Below are effective electron mass, mean nearest-neighbour distance, band gap and density for 15 crystals that contain iodine. They come from calculations with r2SCAN+D3(BJ), carried out in GPAW.

\begin{tabular}{lrrrrr}
\hline
crystal & structure & electron mass (mₑ) & mean nearest-neighbour distance (Å) & band gap (eV) & density (g/cm³) \\
\hline
Be4IBr6Cl & Pm & 0.54 & 2.17 & 5.44 & 3.46 \\
MgCdPI & P3m1 & 0.12 & 2.56 & 0.84 & 3.98 \\
Mg2AsI & R3m & 0.20 & 2.60 & 1.29 & 3.35 \\
CuI & zinc blende & 0.18 & 2.60 & 1.70 & 5.85 \\
SbI3 & P6\_3 & 0.50 & 2.80 & 1.96 & 4.78 \\
HgI2 & P4\_2/nmc & 0.22 & 2.84 & 1.56 & 6.11 \\
MgI2 & CdI2 type & 0.48 & 2.92 & 4.17 & 4.47 \\
SnPbI6 & R3 & 0.90 & 2.93 & 0.94 & 5.34 \\
CsGeI2Br & P4/mmm & 0.08 & 3.10 & 0.49 & 4.61 \\
BiTeI & P3m1 & 0.36 & 3.12 & 1.48 & 6.67 \\
BiTeI & P6\_3mc & 0.38 & 3.12 & 1.48 & 6.66 \\
PbI2 & P6\_3mc & 0.36 & 3.24 & 2.64 & 5.94 \\
CsSnI2Br & P4/mmm & 0.07 & 3.25 & 0.36 & 4.34 \\
CsPbI3 & cubic perovskite & 0.17 & 3.40 & 1.58 & 4.82 \\
KI & rock salt & 0.34 & 3.51 & 4.68 & 3.20 \\
\hline
\end{tabular}

Sorting by density does not bring the mean nearest-neighbour distances into any recognisable order.